## Computed maximum zone-centre phonon frequency without LO shift, band gap, volume per atom and density: crystals that contain sodium

VASP 6.6.1 calculations with PBE+D3(BJ) give the maximum zone-centre phonon frequency without LO shift, band gap, volume per atom and density listed here for 7 crystals that contain sodium.

| crystal | structure | max. phonon at Γ, no LO shift (cm⁻¹) | band gap (eV) | volume per atom (Å³) | density (g/cm³) |
|---|---|---|---|---|---|
| Na2CaH2Cl2 | P4/mmm | 1546.18 | 2.619 | 22.52 | 1.67 |
| NaLiNbSe2 | P3m1 | 279.61 | 0.000 | 20.76 | 4.49 |
| CsNaF2 | R-3m | 266.48 | 5.623 | 19.30 | 4.17 |
| NaZn2 | P6/mmm | 205.40 | 0.000 | 17.83 | 4.77 |
| NaAsNF | R3m | 559.59 | 1.526 | 12.88 | 4.22 |
| NaLiH2 | P4/mmm | 1079.94 | 3.748 | 10.55 | 1.26 |
| NaH2N | P4_2/ncm | 3290.85 | 2.577 | 9.21 | 1.76 |

Maximum zone-centre phonon frequency without LO shift ranges from 205.40 cm⁻¹ for NaZn2 to 3290.85 cm⁻¹ for NaH2N. Where the density is higher, the maximum zone-centre phonon frequency without LO shift is usually lower. An exception: NaH2N has a higher density than NaLiH2 (1.76 g/cm³ against 1.26 g/cm³), while its maximum zone-centre phonon frequency without LO shift is higher (3290.85 cm⁻¹ against 1079.94 cm⁻¹). Mean maximum zone-centre phonon frequency without LO shift: 1972.32 cm⁻¹ for the 3 crystals that contain hydrogen, 327.77 cm⁻¹ for the rest.